**Table of mean nearest-neighbour distance, work function and density of states near the Fermi level for films that contain nickel**

The table lists the mean nearest-neighbour distance, work function and density of states near the Fermi level of 12 films that contain nickel, calculated with r2SCAN in the unnamed plane-wave code.

```
crystal,crystal structure,film,mean nearest-neighbour distance (Å),work function (eV),DOS within 0.2 eV of the Fermi level (states/eV per atom)
BeNi(110),CsCl type,5.5 Å,2.21,5.09,0.41
AlNi(110),–,"12 Å, Al at the surface",2.45,4.86,0.46
Al2NiRu(110),–,"10 Å, Al at the surface",2.49,4.85,0.49
NiCu2(010),Immm,10.6 Å,2.46,4.77,0.70
CoNi2PtSi4(010),–,"12 Å, Pt at the surface",2.28,4.62,0.42
Al5Ni2Cu3(010),Cm,4.0 Å,2.41,4.62,0.47
Ni2Cu7(10-10),P-31m,3.7 Å,2.39,4.39,0.41
Ni2B(100),I4/mcm,7.5 Å,2.00,4.38,0.64
InNiPdSb(100),Pmn2_1,3.6 Å,2.48,4.36,0.64
LaNiSi(100),I4_1md,10.5 Å,2.55,3.34,0.71
Th3ZrNi4(100),–,"14 Å, Zr at the surface",2.69,3.05,0.93
Th3LaNi4(100),–,"14 Å, La at the surface",2.74,2.26,1.03
```

At the two ends of the range in work function stand BeNi(110), with 5.09 eV, and Th3LaNi4(100), with 2.26 eV. Where the work function is larger, the density of states near the Fermi level is mostly lower. Al2NiRu(110) and Ni2Cu7(10-10) depart from this. Al2NiRu(110) has the larger work function (4.85 eV against 4.39 eV), yet its density of states near the Fermi level is higher (0.49 states/eV per atom against 0.41 states/eV per atom). The 3 crystals that contain aluminium have a mean work function of 4.78 eV, against 4.03 eV for the others.